Crystals that contain gold: volume per atom, elastic constant C44 and elastic constant C13

Below you'll find volume per atom, elastic constant C44 and elastic constant C13 for 11 crystals that contain gold. These are calculated values (PET-OMAD-S, run in UPET 0.3.1).

| crystal | volume per atom (Å³) | C44 (GPa) | C13 (GPa) |
|---|---|---|---|
| InAu2Bi3 (P4/mmm) | 24.7 | 15.8 | 63 |
| TlAu3IN (P3m1) | 26.4 | 7.3 | 14 |
| Ag9Au5 (P3m1) | 16.7 | 31.6 | 97 |
| Al4AuPd (R-3m) | 17.5 | 32.8 | 77 |
| Cs2AuPBr6 (P4/mmm) | 30.5 | 8.8 | 15 |
| VAuO2 (R-3m) | 13.2 | 0.7 | 13 |
| Cs2InAuI6 (P4/mmm) | 39.6 | 9.0 | 14 |
| Al4CuAu (I422) | 15.9 | 24.7 | 79 |
| CuAgAu (I4mm) | 15.0 | 53.5 | 124 |
| In2AuSn2 (I4/mmm) | 23.9 | 15.7 | 49 |
| Cu3AuSn4 (P-6m2) | 19.3 | 42.7 | 58 |

- As a rule, a higher elastic constant C44 goes along with a higher elastic constant C13 in this table, though it doesn't hold for every pair.
- It doesn't hold for Cu3AuSn4 and Al4CuAu. With 42.7 GPa against 24.7 GPa, Cu3AuSn4 has the higher elastic constant C44 of the two, yet its elastic constant C13 (58 GPa) is lower than that of Al4CuAu (79 GPa).
- Taking the 3 crystals that contain copper as one group, their mean elastic constant C44 is 40.3 GPa, while the other crystals average 15.2 GPa.
- CuAgAu has the highest elastic constant C44 in the table (53.5 GPa), and VAuO2 has the lowest elastic constant C44 (0.7 GPa).